Here we have 9 films that contain silicon, and for each one the work function and density of states near the Fermi level were calculated with WC, using GPAW. The geometries used here come from an earlier relaxation with PBE.

```
crystal,crystal structure,film,work function (eV),DOS within 0.2 eV of the Fermi level (states/eV per atom)
MoSi2(001),I4/mmm,3.9 Å,4.46,1.1
WMoSi4(100),C2/m,3.9 Å,4.50,1.1
WSi2(100),I4/mmm,4.8 Å,5.03,0.9
MoSiGe(110),I4mm,4.6 Å,4.33,0.8
TiSi(010),Cmmm,4.2 Å,3.64,0.5
ZrSi(010),Cmcm,5.0 Å,3.30,0.5
Ni2SiGe(010),Pmn2_1,10.7 Å,4.73,0.5
HfVSi4(010),Amm2,7.1 Å,4.60,0.4
HfSi(10-10),NiAs type,12.9 Å,4.55,0.3
```

The mean density of states near the Fermi level is 1.0 states/eV per atom for the 3 crystals that contain molybdenum and 0.5 states/eV per atom for all the rest. If you try to line up the densities of states near the Fermi level against the work functions, no clear pattern comes out for these crystals.